**Crystals that contain arsenic: Young's modulus and Debye temperature**

Listed below are 17 crystals that contain arsenic with their Young's modulus and Debye temperature, as obtained from PET-OMat-S calculations in UPET.

```
crystal        structure  Young's modulus (GPa)  elastic Debye temperature (K)
Al4In2As3P3           Cm                   93.2                            358
Ge2SnAs             Pmm2                   69.8                            242
In4SbAs3           P-43m                   59.0                            219
In4SbAsP2          I-42m                   63.4                            238
GaB3SbAs3            R3m                  164.3                            452
In3As2P             Imm2                   70.3                            253
Al2InBAs4           P3m1                   86.1                            324
AlIn5SbAs4P           Pm                   64.0                            241
In5Sb3As2            R3m                   48.1                            191
AlGa2In3As3P3       P31m                   80.9                            299
Na3Ag3As2           R-3m                   26.1                            166
Ga3InSb2As2         Amm2                   70.2                            250
Cs4Sb3As3             Cm                   13.0                            104
Li2TiCoAs2         P-4m2                   73.9                            326
Zn3Al3As2PS3          Cm                   94.8                            386
SrLiAs             P-6m2                   60.4                            288
Sc4AsP3            Pm-3m                  142.7                            482
```

Where the Young's modulus is higher, the Debye temperature is mostly higher as well. An exception is Ge2SnAs: its Young's modulus is higher than that of SrLiAs (69.8 GPa against 60.4 GPa), but its Debye temperature is lower (242 K against 288 K). The 3 crystals that contain gallium have a mean Young's modulus of 105.1 GPa, the remaining ones a mean of 68.9 GPa.